**Maximum atomic spin moments of crystals that contain iridium**

For 8 crystals that contain iridium, the table gives maximum atomic spin moments as calculated with revTPSS in VASP 6.6.1. The crystal structures were relaxed beforehand with another method, PBE. The mean atomic mass is not a result of the calculations but follows directly from the formula. Calculations of this kind do not show whether all of these crystals can be made, and some of them exist only on paper.

| crystal | structure | mean atomic mass (u) | max. spin moment of an atom (μB) |
|---|---|---|---|
| Fe2Ni5Ir | I4/mmm | 74.67 | 2.97 |
| Sr2CoIrO6 | I4/m | 52.24 | 2.79 |
| Sr2NiIrO6 | I4/m | 52.21 | 1.70 |
| Zr2VIr3Si3 | Amm2 | 99.37 | 1.37 |
| Sr2PdIrO6 | I4/m | 56.99 | 1.28 |
| VIr3O8 | Cmmm | 62.97 | 0.89 |
| Ti2IrRuO8 | Cmm2 | 43.08 | 0.81 |
| NiCu3Ir2 | P-3m1 | 105.63 | 0.70 |

Across the table, the maximum atomic spin moment and the mean atomic mass vary without a clear connection. Looking at the maximum atomic spin moment alone, the range runs from 0.70 μB for NiCu3Ir2 to 2.97 μB for Fe2Ni5Ir.